**Volume per atom, basal-plane Drude plasma energy, net spin moment per atom and density of crystals that contain cobalt**

This table gives volume per atom, basal-plane Drude plasma energy, net spin moment per atom and density for 6 crystals that contain cobalt. Calculations done in VASP 6.6.1 at the PBE level.

```
crystal   structure  volume per atom (Å³)  basal-plane Drude plasma energy (eV)  net moment per atom (μB)  density (g/cm³)
FeCoPd         I4mm                  13.0                                   5.2                       1.6              9.5
Co3Cu         P-6m2                  11.1                                   6.0                       1.2              9.0
CaCo2P2      I4/mmm                  14.2                                   3.7                       0.2              5.1
Co3Ir         P-6m2                  12.1                                   6.1                       1.3             12.6
CoCu      NiAs type                  11.4                                   6.7                       0.8              8.9
AlFe2Co3      P-3m1                  11.6                                   5.5                       1.6              7.5
```

The basal-plane Drude plasma energy of CoCu is the highest here, 6.7 eV. That of CaCo2P2 is the lowest, 3.7 eV. Where the volume per atom is larger, the basal-plane Drude plasma energy is mostly lower. Not all pairs follow. For Co3Ir, volume per atom is 12.1 Å³ and basal-plane Drude plasma energy is 6.1 eV. For Co3Cu, volume per atom is 11.1 Å³ and basal-plane Drude plasma energy is 6.0 eV. So the larger volume per atom comes with the higher basal-plane Drude plasma energy here.